The following table reports calculated formation energy, density and mean nearest-neighbour distance for 20 crystals of space group Cmcm. The calculations were made with SevenNet-l3i5, and SevenNet was used throughout. The mean atomic mass is not a result of the calculations. It follows directly from the chemical formula.

```
crystal,formation energy (eV/atom),mean atomic mass (u),density (g/cm³),mean nearest-neighbour distance (Å)
YGe,-0.9092,81,5.8,2.84
YAlGe,-0.6733,63,5.1,2.82
SrCdTeO,-1.3089,86,5.8,2.52
Hf3Co2Ge3,-0.6834,109,11.1,2.52
Cu2Te,0.0861,85,6.6,2.51
SrMgTeO,-1.8546,64,4.5,2.41
FeCo6,0.0930,58,8.5,2.32
YSc2In2N5,-0.9594,48,6.2,2.30
CaSn2O5,-1.9670,45,5.0,2.08
ZnPtO3,-0.7307,62,9.5,2.05
MgSn2O5,-1.8847,43,5.2,2.04
ZnSn2O5,-1.5265,48,5.8,2.04
ScAlGaN3,-1.0084,31,5.0,2.03
Nb3N5,-0.8100,44,5.4,2.01
CdAl2O4,-2.3368,33,5.6,1.97
ZnGe2O5,-1.5044,36,5.4,1.88
Cu2O,-0.3234,48,6.0,1.87
Al2SiO5,-2.8350,20,3.5,1.79
ZnSi2O5,-2.1969,25,4.2,1.74
CaSO4,-2.2041,23,2.8,1.64
```

A tendency is apparent: the formation energy is mostly higher in those crystals where the density is higher. The tendency does not hold for SrCdTeO and YAlGe. With a density of 5.8 g/cm³, SrCdTeO lies above YAlGe at 5.1 g/cm³, yet the formation energy of SrCdTeO is lower, with -1.3089 eV/atom against -0.6733 eV/atom. An additional case of this kind is given by CdAl2O4 and ScAlGaN3, for which the higher density belongs to CdAl2O4 (5.6 g/cm³, compared with 5.0 g/cm³ for ScAlGaN3), whereas the formation energy of CdAl2O4 is lower (-2.3368 eV/atom, compared with -1.0084 eV/atom).